Table entries give the maximum shift of a host atom, density of states near the Fermi level and outward shift of the neighbours for 8 point defects in crystals that contain titanium. These values come from PBEsol calculations carried out in GPAW.

| crystal | crystal structure | defect | max. shift of a host atom (Å) | DOS within 0.4 eV of the Fermi level (states/eV per atom) | mean outward shift of neighbours (Å) |
|---|---|---|---|---|---|
| Hf2TiC3 | P-3m1 | Ti vacancy, cell of 23 atoms | 0.08 | 0.284 | 0.08 |
| Ti3AlC | Pm-3m | Al vacancy, cell of 34 atoms | 0.07 | 0.722 | 0.04 |
| TiTaAl6 | P-6m2 | Ta-on-Al antisite (site 1 of 2), cell of 24 atoms | 0.10 | 0.569 | 0.00 |
| TiGa3 | Cu3Au type | Ga-on-Ti antisite, cell of 32 atoms | 0.00 | 0.487 | 0.00 |
| TiTaC | P3m1 | Ti-on-Ta antisite, cell of 27 atoms | 0.02 | 0.763 | 0.00 |
| Ti5Te4 | I4/m | Ti vacancy (12-fold site), cell of 26 atoms | 0.10 | 0.824 | -0.03 |
| Ti3Al8Mo | Amm2 | Ti vacancy (site 3 of 3), cell of 35 atoms | 0.10 | 0.513 | -0.04 |
| TiSiGe | Fdd2 | Ge vacancy, cell of 35 atoms | 0.14 | 0.465 | -0.05 |

The density of states near the Fermi level ranges from 0.284 states/eV per atom for the Ti vacancy in Hf2TiC3 to 0.824 states/eV per atom for the Ti vacancy in Ti5Te4. In this table, the maximum shift of a host atom and the density of states near the Fermi level show no clear relation.